Calculated band gap and effective hole mass of crystals of four elements

In this section I turn to 13 crystals of four elements. Their band gap and effective hole mass, as listed below, come from calculations with PBEsol that I carried out in Quantum ESPRESSO. The crystal structures used here had previously been relaxed with PBE. The mean atomic mass is derived from the formula of each crystal and not from the calculations.

\begin{tabular}{lrrrr}
\hline
crystal & structure & band gap (eV) & hole mass (mₑ) & mean atomic mass (u) \\
\hline
Sc2Al3GaN6 & P-1 & 1.33 & 0.4 & 27.1 \\
NbSb2AsO10 & Amm2 & 1.20 & 1.9 & 40.8 \\
Li2TaSbO6 & R3 & 3.02 & 3.9 & 41.3 \\
B3SbAsP & P3m1 & 0.46 & 0.3 & 43.3 \\
LaY5Nb2O14 & C2/m & 2.93 & 2.0 & 45.1 \\
BaHfAl2O6 & Imm2 & 3.89 & 1.1 & 46.6 \\
MgZn5Cd2S8 & P3m1 & 1.47 & 0.5 & 52.0 \\
Zn2BeTeS2 & Imm2 & 1.19 & 0.5 & 55.2 \\
Zn5CdSe3S3 & P3m1 & 1.01 & 0.3 & 64.4 \\
Zn2CdTeS2 & Imm2 & 0.39 & 0.5 & 72.5 \\
Zn3Cd3Se5S & P3m1 & 0.52 & 0.2 & 80.0 \\
YTl2AuCl6 & Fm-3m & 1.97 & 0.8 & 90.7 \\
Mg2Cd2Te3Se & Pmm2 & 1.07 & 0.3 & 91.9 \\
\hline
\end{tabular}

The effective hole mass ranges from 0.2 mₑ for Zn3Cd3Se5S to 3.9 mₑ for Li2TaSbO6. On the whole, crystals with a larger effective hole mass also have a larger band gap, although the rule is not without exceptions. A counterexample: Zn2CdTeS2 (effective hole mass 0.5 mₑ, band gap 0.39 eV) and Mg2Cd2Te3Se (effective hole mass 0.3 mₑ, band gap 1.07 eV). The effective hole mass of Zn2CdTeS2 is larger, yet its band gap is smaller. Likewise, NbSb2AsO10 has a larger effective hole mass than MgZn5Cd2S8, at 1.9 mₑ against 0.5 mₑ, while its band gap of 1.20 eV is nonetheless smaller than the value of 1.47 eV for MgZn5Cd2S8. I have separated the 4 crystals that contain oxygen from the rest. Their mean effective hole mass is 2.2 mₑ, against 0.4 mₑ for the others.

These results do not tell us which of the crystals can be made in practice. Several of them exist only as calculated structures.